Calculated defect formation energy, outward shift of the neighbours and maximum shift of a host atom of 15 antimony vacancies in crystals that contain antimony. Method LDA, program VASP 6.6.1.

| crystal | crystal structure | defect | defect formation energy (eV) | mean outward shift of neighbours (Å) | max. shift of a host atom (Å) |
|---|---|---|---|---|---|
| TiMnPd2Sb2 | R3m | Sb vacancy (site 2 of 2), cell of 23 atoms | 3.819 | −0.016 | 0.065 |
| In3Sb | Cu3Au type | Sb vacancy, cell of 31 atoms | 0.307 | −0.067 | 0.067 |
| KMgSb | P4/nmm | Sb vacancy, cell of 23 atoms | 3.256 | −0.099 | 0.103 |
| Li6SbAs | R-3m | Sb vacancy, cell of 31 atoms | 3.728 | 0.040 | 0.224 |
| Sb4Te3S3 | C2/m | Sb vacancy (site 2 of 2), cell of 29 atoms | 1.526 | 0.008 | 0.256 |
| Ga2InSbAs2 | P3m1 | Sb vacancy, cell of 23 atoms | 2.595 | −0.202 | 0.377 |
| Sb2TeSe2 | – | Sb vacancy (next to 3 Se and 3 Te), sheet, cell of 34 atoms | 2.004 | −0.194 | 0.435 |
| Al6Sb2As3P | Pmm2 | Sb vacancy (site 1 of 2), cell of 23 atoms | 3.037 | −0.334 | 0.506 |
| LiZnSb | P6_3mc | Sb vacancy, cell of 23 atoms | 2.570 | −0.149 | 0.530 |
| Al3Sb2As | Imm2 | Sb vacancy, cell of 29 atoms | 3.352 | −0.328 | 0.694 |
| GaAlSb2 | R3m | Sb vacancy (next to 1 Al and 3 Ga), cell of 27 atoms | 3.251 | −0.409 | 0.737 |
| Ga6Sb5P | Cm | Sb vacancy (site 3 of 5), cell of 23 atoms | 2.373 | −0.354 | 0.753 |
| Al3Ga2Sb5 | R3m | Sb vacancy (site 2 of 5), cell of 29 atoms | 3.277 | −0.426 | 0.756 |
| AlGaSbAs | Pm | Sb vacancy (site 2 of 2), cell of 31 atoms | 2.148 | −0.302 | 0.941 |
| BiSbTe3 | – | Sb vacancy, sheet, cell of 19 atoms | 1.555 | −0.472 | 2.444 |

The Sb vacancy in TiMnPd2Sb2 has the highest defect formation energy (3.819 eV), and the Sb vacancy in In3Sb has the lowest defect formation energy (0.307 eV). No clear link between maximum shift of a host atom and defect formation energy appears here. The 3 crystals that contain tellurium have a mean defect formation energy of 1.695 eV, the others 2.809 eV. The defects are neutral, and their energies refer to atoms exchanged with the pure elements.